**Data for crystals that contain oxygen: band gap, formation energy, density and mean nearest-neighbour distance**

This table holds calculated band gap, formation energy, density and mean nearest-neighbour distance for 11 crystals that contain oxygen. I ran the calculations in SIESTA 5.4.2 at the LDA level.

```
crystal           band gap (eV)  formation energy (eV/atom)  density (g/cm³)  mean nearest-neighbour distance (Å)
IrRuO4 (Cmmm)              0.00                       -1.40              9.7                                1.928
Cu2PtO4 (I4_1/a)           0.00                       -0.78              9.1                                1.875
TiCo2O4 (spinel)           0.00                       -2.00              5.5                                1.886
GaInO2 (P4mm)              0.00                       -1.35              6.2                                2.044
VWMo2SeO7 (Cm)             0.00                       -2.14              7.0                                2.024
LiBiO3 (R-3)               0.87                       -1.42              7.3                                2.084
ZrGeO4 (Cmmm)              1.17                       -2.82              5.7                                1.940
Sn3O4 (P2_1/c)             1.80                       -1.72              6.3                                2.085
Hf3GeO8 (C2/m)             2.22                       -3.42              8.9                                1.969
ZrCdO3 (R3c)               2.71                       -2.94              6.7                                2.074
ScGa3O6 (Cm)               2.80                       -2.61              5.6                                1.913
```

Crystals with a larger band gap mostly have a lower formation energy. One deviation concerns LiBiO3 and VWMo2SeO7: with 0.87 eV against 0.00 eV, LiBiO3 has the larger band gap, yet its formation energy, -1.42 eV/atom, is higher than the -2.14 eV/atom of VWMo2SeO7.